Computed density of states near the Fermi level and Fermi velocity for crystals that contain platinum

For 12 crystals that contain platinum, we calculated density of states near the Fermi level and Fermi velocity with optB88-vdW in CP2K. The results are in the table. The relaxed structures come from r2SCAN. The mean atomic mass was not computed. It is taken from each formula.

| crystal | structure | DOS within 0.2 eV of the Fermi level (states/eV per atom) | mean Fermi velocity (×10⁵ m/s) | mean atomic mass (u) |
|---|---|---|---|---|
| LiPtSi | half-Heusler | 0.44 | 8.3 | 76.70 |
| AlCuPt2 | P4/mmm | 0.19 | 6.3 | 120.17 |
| AgPtBi2 | P-3m1 | 0.37 | 7.3 | 180.23 |
| CdPtSi | half-Heusler | 0.43 | 9.4 | 111.86 |
| HgPt3 | Cu3Au type | 1.01 | 3.8 | 196.46 |
| TiPt3 | Cu3Au type | 0.44 | 2.5 | 158.28 |
| ZnCuAgPt | Pmm2 | 0.29 | 8.7 | 107.97 |
| ZnPtSi | half-Heusler | 0.39 | 10.1 | 96.18 |
| PtSiPb | half-Heusler | 0.41 | 8.2 | 143.46 |
| InCuPt2 | P4/mmm | 0.26 | 6.1 | 142.13 |
| HgPtSi | half-Heusler | 0.46 | 8.4 | 141.25 |
| PtB | P6_3/mmc | 0.38 | 6.0 | 102.95 |

We see no clear link between the density of states near the Fermi level and the mean atomic mass here. Down the group, the density of states near the Fermi level rises at each step: ZnPtSi 0.39 states/eV per atom, CdPtSi 0.43 states/eV per atom, HgPtSi 0.46 states/eV per atom.